Computed substitution energy, change in volume per atom and distance to the site's neighbours for point defects in crystals that contain zinc

The table we put together listed the substitution energy, change in volume per atom and distance to the site's neighbours of 7 point defects in crystals that contain zinc, all calculated with PET-OMat-S+D3(BJ) in UPET 0.3.1.

\begin{tabular}{lrrrrr}
\hline
crystal & crystal structure & defect & substitution energy (eV) & change in volume (\%) & mean distance to neighbours (Å) \\
\hline
Zn2GeSnO6 & R3 & Ga-doped, cell of 40 atoms & -0.246 & -0.7 & 1.9385 \\
ZnGeO3 & R-3 & Ga-doped, cell of 40 atoms & -0.037 & -0.7 & 1.9479 \\
ScZnInO4 & R3m & Ge-doped, cell of 28 atoms & 1.314 & -1.8 & 2.0148 \\
ZnSnO3 & R32 & In-doped, cell of 40 atoms & 1.398 & 0.5 & 2.1935 \\
ZnCdSeS & Pmm2 & P-doped, cell of 32 atoms & 1.963 & 0.3 & 2.3808 \\
Mg2ZnCdO4 & Pmm2 & Bi-doped, cell of 32 atoms & 2.229 & 4.8 & 2.3911 \\
ZnSnP2 & I-42d & Bi-doped, cell of 32 atoms & 1.504 & 1.1 & 2.6636 \\
\hline
\end{tabular}

Of all the crystals, Bi-doped ZnSnP2 had the largest distance to the site's neighbours, 2.6636 Å, and Ga-doped Zn2GeSnO6 had the smallest distance to the site's neighbours, 1.9385 Å. On the whole, distance to the site's neighbours and substitution energy moved together here. Where the distance to the site's neighbours was larger, the substitution energy was mostly higher. Bi-doped ZnSnP2 and P-doped ZnCdSeS were among the cases that broke the trend. With 2.6636 Å, Bi-doped ZnSnP2 had a distance to the site's neighbours that was larger than the 2.3808 Å of P-doped ZnCdSeS, and still its substitution energy of 1.504 eV was lower than the 1.963 eV of P-doped ZnCdSeS. We treated the defects as neutral. Their energies assumed that atoms were exchanged with the pure elements.